**Calculated lattice parameter c, electron–phonon coupling constant and c-axis phonon-limited resistivity at 300 K of crystals of space group P4/nmm that contain silicon**

The table below lists the lattice parameter c, electron–phonon coupling constant and c-axis phonon-limited resistivity at 300 K of 13 crystals of space group P4/nmm that contain silicon, as I calculated them with PBEsol in the unnamed code.

```
crystal	c (Å)	electron–phonon coupling λ	c-axis phonon-limited resistivity at 300 K (μΩ cm)
LaRuSi	7.04	0.441	35.6
ZrTiSi	7.31	0.419	64.8
TiVSi	6.97	0.414	50.1
ScTiSi	7.18	0.342	118.1
NaCdSi	7.45	0.316	51.2
RuSiGe	5.37	0.305	21.7
TaSiGe	8.32	0.274	13.3
TaSiP	7.69	0.253	41.0
ZrTaSi	7.38	0.239	35.7
TaSiAs	7.85	0.234	33.5
VSiGe	7.99	0.229	16.6
TaSiSb	8.12	0.152	33.7
WSiGe	8.02	0.114	11.9
```

Where the electron–phonon coupling constant is larger, the lattice parameter c tends to be smaller. One deviation concerns ZrTiSi and RuSiGe: with 0.419 against 0.305, ZrTiSi has the larger electron–phonon coupling constant, yet its lattice parameter c, 7.31 Å, is larger than the 5.37 Å of RuSiGe. No crystal here has an electron–phonon coupling constant above that of LaRuSi (0.441) or below that of WSiGe (0.114).